## Calculated heat capacity at 300 K and density of states near the Fermi level for crystals with the cubic Laves structure

Using VASP 6.6.1 with PBEsol, the heat capacity at 300 K and density of states near the Fermi level were calculated for 14 crystals with the cubic Laves structure, and the results are collected in the table below.

```
crystal,isobaric heat capacity at 300 K (J/(K·mol of atoms)),DOS within 0.2 eV of the Fermi level (states/eV per atom)
ZrV2,25.54,1.86
CaAl2,23.91,0.46
CaNi2,24.44,0.87
LuAl2,23.57,0.61
CaPd2,24.68,0.57
BaPd2,25.13,0.26
LaNi2,25.05,0.59
LaIr2,25.11,0.58
LaAl2,24.05,0.64
ZrMo2,23.96,0.56
YRh2,24.60,0.56
NaZn2,25.55,0.31
LaMg2,24.93,0.93
SrPd2,25.02,0.48
```

Looking at the heat capacity at 300 K, the two ends of the range are NaZn2 with 25.55 J/(K·mol of atoms) and LuAl2 with 23.57 J/(K·mol of atoms). Comparing the heat capacity at 300 K with the density of states near the Fermi level does not show a clear pattern in this table. For the crystals that contain aluminium, 3 in total, the mean heat capacity at 300 K is 23.84 J/(K·mol of atoms). For the rest it is 24.91 J/(K·mol of atoms). For CaPd2 24.68 J/(K·mol of atoms), SrPd2 25.02 J/(K·mol of atoms), BaPd2 25.13 J/(K·mol of atoms), where only one element is replaced by the next one down its group, the heat capacity at 300 K goes up with each step. The density of states near the Fermi level of ZrV2 is 1.86 states/eV per atom and that of NaZn2 is 0.31 states/eV per atom, a clear difference, even though their heat capacity at 300 K is nearly the same (25.54 J/(K·mol of atoms) and 25.55 J/(K·mol of atoms)).